This memo covers 9 point defects in crystals that contain zinc. For each one the table gives maximum gap near the Fermi level, distance to the site's neighbours and change in volume per atom, as calculated with PBEsol in the unnamed plane-wave code.

| crystal | crystal structure | defect | max. gap near the Fermi level (eV) | mean distance to neighbours (Å) | change in volume (%) |
|---|---|---|---|---|---|
| Zn5TeSe4 | I-4m2 | 10% Sb | 0.4 | 2.896 | 4.2 |
| ZnCd3SeS3 | Ima2 | In-doped, cell of 32 atoms | 0.7 | 2.569 | 2.6 |
| Zn3Ga2Se6 | R3 | Li-doped, cell of 33 atoms | 1.1 | 2.462 | -0.1 |
| ZnO | wurtzite | 5.56% Te | 1.1 | 2.338 | 3.4 |
| ZnCu2GeS4 | Pmn2_1 | Ga-doped, cell of 32 atoms | 0.6 | 2.280 | 0.0 |
| Mg4ZnO5 | Immm | F-doped, cell of 50 atoms | 2.9 | 2.244 | 1.9 |
| Mg3Zn2O5 | R-3m | Ga-doped, cell of 40 atoms | 2.1 | 2.067 | 1.3 |
| MgZnSn2O6 | R3 | Sb-doped, cell of 40 atoms | 1.7 | 2.050 | 1.0 |
| Mg3ZnO4 | Cmmm | Al-doped, cell of 48 atoms | 3.1 | 1.982 | 1.0 |

In most cases a larger distance to the site's neighbours goes along with a smaller maximum gap near the Fermi level. Li-doped Zn3Ga2Se6 and Ga-doped ZnCu2GeS4 are a case where it does not hold. Li-doped Zn3Ga2Se6 has 2.462 Å for distance to the site's neighbours and Ga-doped ZnCu2GeS4 has 2.280 Å, yet the maximum gap near the Fermi level of Li-doped Zn3Ga2Se6 is larger, at 1.1 eV against 0.6 eV. Close distance to the site's neighbours values do not guarantee close maximum gap near the Fermi level values. Ga-doped ZnCu2GeS4 and F-doped Mg4ZnO5 sit at 2.280 Å and 2.244 Å for distance to the site's neighbours, but at 0.6 eV and 2.9 eV for maximum gap near the Fermi level. Taking the 4 crystals that contain magnesium as one group, their mean maximum gap near the Fermi level is 2.5 eV, while the rest of the table averages 0.8 eV.